Selenium-doped crystals that contain nitrogen, calculated maximum atomic spin moment and change in volume per atom

For 9 selenium-doped crystals that contain nitrogen, the maximum atomic spin moment and change in volume per atom were calculated with r2SCAN using the unnamed plane-wave code. The results are given below.

| crystal | crystal structure | defect | max. spin moment of an atom (μB) | change in volume (%) |
|---|---|---|---|---|
| LiH3C3N3ClO3 | R3m | Se-doped, cell of 56 atoms | 0.435 | 2.216 |
| CuBC4N4 | P-43m | Se-doped, cell of 40 atoms | 0.397 | 3.883 |
| GaN | wurtzite | Se-doped, cell of 36 atoms | 0.383 | 2.202 |
| CN | Pnnm | Se-doped, cell of 64 atoms | 0.343 | 3.535 |
| Mg2AsN3 | Cmc2_1 | Se-doped, cell of 48 atoms | 0.295 | 3.995 |
| ZnCN2 | I-42d | Se-doped, cell of 32 atoms | 0.167 | 5.010 |
| Zn2PN3 | Cmc2_1 | Se-doped, cell of 36 atoms | 0.123 | 4.746 |
| MgSiN2 | Pna2_1 | Se-doped, cell of 32 atoms | 0.102 | 5.472 |
| Mg2PN3 | Cmc2_1 | Se-doped, cell of 36 atoms | 0.096 | 6.967 |

The maximum atomic spin moment ranges from 0.096 μB for Se-doped Mg2PN3 to 0.435 μB for Se-doped LiH3C3N3ClO3. Across the table, the change in volume per atom generally falls as the maximum atomic spin moment rises.

The tendency does not hold for Se-doped LiH3C3N3ClO3 and Se-doped GaN. The maximum atomic spin moment of Se-doped LiH3C3N3ClO3 is larger, 0.435 μB against 0.383 μB, but its change in volume per atom, 2.216 %, is larger than that of Se-doped GaN, 2.202 %. The mean maximum atomic spin moment is 0.164 μB among the 3 crystals that contain magnesium and 0.308 μB among the others.